**Change in volume per atom, maximum atomic spin moment and distance to the site's neighbours of point defects in crystals that contain germanium**

Table below has 13 point defects in crystals that contain germanium. Columns: change in volume per atom, maximum atomic spin moment and distance to the site's neighbours. All values calculated with PBEsol in VASP.

\begin{tabular}{lrrrrr}
\hline
crystal & crystal structure & defect & change in volume (\%) & max. spin moment of an atom (μB) & mean distance to neighbours (Å) \\
\hline
SiGeN2O & Cc & 25\% Ga & 3.84 & 0.185 & 1.87 \\
CeCu2Ge2 & I4/mmm & 10\% Bi & 3.47 & 0.596 & 2.68 \\
Si3GeO8 & C2 & Ga-doped, cell of 24 atoms & 2.16 & 0.138 & 1.82 \\
MnGeO3 & R-3 & Sn-doped, cell of 40 atoms & 1.93 & 4.387 & 2.07 \\
SiGe2Sn3N8 & Pm & 6.25\% C & 0.95 & 0.341 & 1.83 \\
Si2GeSnO8 & Pm & 6.25\% N & 0.89 & 0.535 & 1.85 \\
Co4SiGe & Pmc2\_1 & 12.5\% Fe & 0.59 & 1.312 & 2.52 \\
NiIrGe & P4/nmm & 25\% Co & 0.06 & 0.983 & 2.56 \\
Gd2Zn6Ge3 & P-62m & 16.7\% Li & -0.42 & 6.788 & 2.59 \\
MnAlGe & P4/nmm & 12.5\% Co & -0.49 & 1.857 & 2.58 \\
SiGeSn2 & P-4m2 & Co-doped, cell of 32 atoms & -0.99 & 0.788 & 2.46 \\
Mn3Ge & Cu3Au type & 25\% Si & -1.14 & 1.659 & 2.51 \\
Si3Ge3N8 & R-3m & B-doped, cell of 28 atoms & -2.34 & 0.221 & 1.92 \\
\hline
\end{tabular}

Distance to the site's neighbours runs from 1.82 Å for Ga-doped Si3GeO8 up to 2.68 Å for CeCu2Ge2 with 10% Bi. Maximum atomic spin moment and distance to the site's neighbours tend to rise together here. There are exceptions. Compare Sn-doped MnGeO3 and CeCu2Ge2 with 10% Bi. Sn-doped MnGeO3 has the larger maximum atomic spin moment, 4.387 μB against 0.596 μB. But its distance to the site's neighbours is smaller, 2.07 Å against 2.68 Å.